Crystals that contain gallium compared by formation energy, volume per atom and density

The formation energy, volume per atom and density listed here for 15 crystals that contain gallium are calculated values (PBEsol, VASP 6.6.1). The mean atomic mass is given by the formula rather than calculated.

| crystal | structure | formation energy (eV/atom) | mean atomic mass (u) | volume per atom (Å³) | density (g/cm³) |
|---|---|---|---|---|---|
| GaGe | wurtzite | 0.18 | 71.18 | 22.2 | 5.3 |
| Ga3SbN2 | I-4m2 | -0.14 | 59.82 | 16.2 | 6.1 |
| Ga4In3Sb2As5 | R3m | -0.16 | 88.68 | 26.8 | 5.5 |
| AlGa7Sb4As4 | P3m1 | -0.17 | 81.36 | 25.7 | 5.3 |
| Ta6ZnBeGa2 | Amm2 | -0.20 | 129.95 | 15.6 | 13.9 |
| Ga4SbAs2P | Amm2 | -0.24 | 72.68 | 23.5 | 5.1 |
| AlGa3In4P8 | P3m1 | -0.29 | 58.95 | 22.7 | 4.3 |
| Ca2Ga3Pb3 | P-4m2 | -0.30 | 113.87 | 24.3 | 7.8 |
| Al3GaSbAs2P | Pm | -0.33 | 56.66 | 23.6 | 4.0 |
| Al2GaInAs3P | Amm2 | -0.33 | 61.78 | 23.4 | 4.4 |
| Ga3AsP2 | Cmc2_1 | -0.36 | 57.67 | 20.9 | 4.6 |
| ScGa2InN4 | R-3m | -0.55 | 44.41 | 10.6 | 6.9 |
| GaCuS2 | Ama2 | -0.57 | 49.35 | 18.4 | 4.5 |
| Al3GaS6 | Cm | -0.97 | 34.30 | 18.6 | 3.1 |
| GaAl3N4 | R-3m | -1.09 | 25.84 | 8.6 | 5.0 |

Of all entries, GaGe reaches the highest formation energy, 0.18 eV/atom, while GaAl3N4 has the lowest formation energy, -1.09 eV/atom. A higher mean atomic mass generally goes with a higher formation energy here, though not in every case. Not every pair fits. Although the mean atomic mass of Ca2Ga3Pb3 is higher than that of Ga3SbN2 (113.87 u, 59.82 u), its formation energy, -0.30 eV/atom, is lower than the -0.14 eV/atom of Ga3SbN2. The same deviation occurs for Ta6ZnBeGa2 and GaGe. With 129.95 u against 71.18 u, Ta6ZnBeGa2 has the higher mean atomic mass, yet its formation energy of -0.20 eV/atom is lower than the 0.18 eV/atom of GaGe. Mean formation energy: -0.59 eV/atom for the 3 crystals that contain nitrogen, -0.31 eV/atom for the remaining ones.